# Crystals that contain selenium and their shear modulus and elastic constant C11

The table below covers 10 crystals that contain selenium. The shear modulus and elastic constant C11 in it were calculated with Stillinger-Weber, using LAMMPS 22 Jul 2025.

| crystal | structure | shear modulus (GPa) | C11 (GPa) |
|---|---|---|---|
| Cd7Se2S5 | I-4m2 | 38.22 | 112.3 |
| Zn2Cd4SeS5 | P3m1 | 37.53 | 127.5 |
| Zn4SeS3 | P-43m | 31.70 | 113.5 |
| Zn4CdTeSe4 | R3m | 28.92 | 125.3 |
| Zn3Te2Se | P6_3mc | 28.31 | 113.5 |
| Cd8Te4Se3S | P3m1 | 24.80 | 81.1 |
| Zn6CdTe5Se2 | R3m | 24.43 | 92.6 |
| Cd3Hg2Te3Se2 | R3m | 19.96 | 75.2 |
| ZnHg4Te4Se | R3m | 16.14 | 72.2 |
| Hg8Te4SeS3 | P3m1 | 16.03 | 68.8 |

Among these crystals, Zn2Cd4SeS5 has the highest elastic constant C11, 127.5 GPa, while Hg8Te4SeS3 has the lowest, 68.8 GPa. There's a tendency here. Where the shear modulus is higher, the elastic constant C11 is usually higher as well. Not every crystal fits, though. Cd7Se2S5 has a shear modulus of 38.22 GPa against 28.92 GPa for Zn4CdTeSe4, but its elastic constant C11, at 112.3 GPa, is lower than the 125.3 GPa of Zn4CdTeSe4.